### Results for crystals that contain nickel: transverse speed of sound and density

I computed the transverse speed of sound and density for 15 crystals that contain nickel with PET-OMat-S, using UPET, and collect the results in the following table.

| crystal | transverse speed of sound (km/s) | density (g/cm³) |
|---|---|---|
| Al5NiRu (R3m) | 2.83 | 4.760 |
| Co2Ni2RuSi10 (R3m) | 3.00 | 5.081 |
| Ni3SO6 (R3) | 3.88 | 5.385 |
| Al4NiCu2Ag (Pmmm) | 2.35 | 6.056 |
| Al3NiAg2 (P4/mmm) | 1.97 | 6.515 |
| FeNiAs4 (R-3m) | 2.17 | 7.092 |
| Al4NiRhRu2 (Pmm2) | 3.81 | 7.422 |
| TaAl2Ni (I4/mmm) | 1.83 | 8.207 |
| Al4NiIrRu2 (R-3m) | 3.62 | 8.836 |
| CoNi2PtSi2 (P3m1) | 2.38 | 10.032 |
| Ni3Ag4Rh (R3m) | 2.17 | 10.055 |
| NiRu3 (P-6m2) | 3.47 | 11.405 |
| NiCuPt (half-Heusler) | 0.56 | 11.875 |
| Co2NiIr (P3m1) | 2.85 | 12.689 |
| NiIrRu (P3m1) | 3.13 | 14.713 |

I find the highest transverse speed of sound for Ni3SO6 (3.88 km/s) and the lowest for NiCuPt (0.56 km/s). Sorting the crystals by density does not bring their transverse speed of sound into any recognisable order.